## Computed shear modulus and band gap of crystals that contain tin

The unnamed code was used to compute the shear modulus and band gap of 10 crystals that contain tin with r2SCAN. The table collects the results.

| crystal | structure | shear modulus (GPa) | band gap (eV) |
|---|---|---|---|
| SiGe2SnO8 | Pm | 143 | 2.66 |
| ZrHf2Si4SnO16 | Immm | 138 | 2.77 |
| Ca2TiSnO6 | Pmm2 | 55 | 3.36 |
| Zn2SnO4 | spinel | 54 | 1.11 |
| Ge11Sn | P3m1 | 48 | 0.00 |
| CaSn3Se4 | Pm-3m | 30 | 0.00 |
| Sn3Se2S | Immm | 30 | 0.00 |
| SnSeS | Imma | 26 | 0.74 |
| Sr2SnBiP2 | P4mm | 25 | 0.00 |
| MgSn2Bi2 | R-3m | 22 | 0.00 |

Sort the crystals by shear modulus, and the band gap mostly climbs along with it. The tendency does not hold for Ge11Sn and SnSeS. With 48 GPa against 26 GPa, Ge11Sn has the higher shear modulus, but with 0.00 eV against 0.74 eV, its band gap is smaller. Likewise, compare SiGe2SnO8 with Ca2TiSnO6. The shear modulus is 143 GPa for SiGe2SnO8 and 55 GPa for Ca2TiSnO6. The band gap is 2.66 eV for SiGe2SnO8 and 3.36 eV for Ca2TiSnO6. Here the crystal with the higher shear modulus has the band gap that is smaller. The shear modulus ranges from 22 GPa for MgSn2Bi2 up to 143 GPa for SiGe2SnO8. Similar shear modulus does not mean similar band gap. Ca2TiSnO6 and Zn2SnO4 show this, with a shear modulus of 55 GPa and 54 GPa but a band gap of 3.36 eV and 1.11 eV. Group the crystals by whether they contain oxygen. The 4 that do have a mean shear modulus of 98 GPa. The others have 30 GPa.